**Screening of crystals of space group Imm2 by minimum optical phonon frequency, longitudinal speed of sound and shear modulus**

Using UPET 0.3.1 with PET-OMAD-S, we computed the minimum optical phonon frequency, longitudinal speed of sound and shear modulus for a set of 12 crystals of space group Imm2, listed in the table that follows. Mean atomic masses are included for reference. They come from the formulas, not from the calculations.

| crystal | min. optical phonon at Γ (cm⁻¹) | longitudinal speed of sound (km/s) | mean atomic mass (u) | shear modulus (GPa) |
|---|---|---|---|---|
| CsRbGeI5Br | 11 | 2.0 | 112 | 4.3 |
| GeSn2Pb2 | 19 | 2.9 | 145 | 14.4 |
| Cd2HgSe2S | 27 | 3.4 | 103 | 14.6 |
| Al4GaIn2As7 | 42 | 4.8 | 67 | 31.6 |
| W5MoN6 | 73 | 5.8 | 92 | 115.9 |
| TaNbBiAs | 96 | 4.4 | 139 | 63.4 |
| NbMo | 97 | 5.4 | 94 | 62.3 |
| Ta3Nb5N8 | 106 | 7.0 | 70 | 177.2 |
| Si9C | 109 | 8.5 | 26 | 59.7 |
| Hf2NbCN2 | 127 | 6.3 | 82 | 159.1 |
| AlNiCu | 170 | 5.7 | 50 | 55.6 |
| TiNbMo2 | 172 | 5.5 | 83 | 57.6 |

As a rule, though not without exceptions, a crystal with a higher longitudinal speed of sound in this table also has a higher minimum optical phonon frequency. An exception to this trend shows up with Ta3Nb5N8 and TiNbMo2. Although Ta3Nb5N8 has the higher longitudinal speed of sound of the two (7.0 km/s against 5.5 km/s), its minimum optical phonon frequency is lower, at 106 cm⁻¹ against 172 cm⁻¹.

Take NbMo and TiNbMo2. Their longitudinal speed of sound is almost the same, 5.4 km/s and 5.5 km/s, but the minimum optical phonon frequency comes out clearly different, 97 cm⁻¹ and 172 cm⁻¹. Averaged over the 5 crystals that contain niobium, the minimum optical phonon frequency is 120 cm⁻¹. For the others it is 64 cm⁻¹.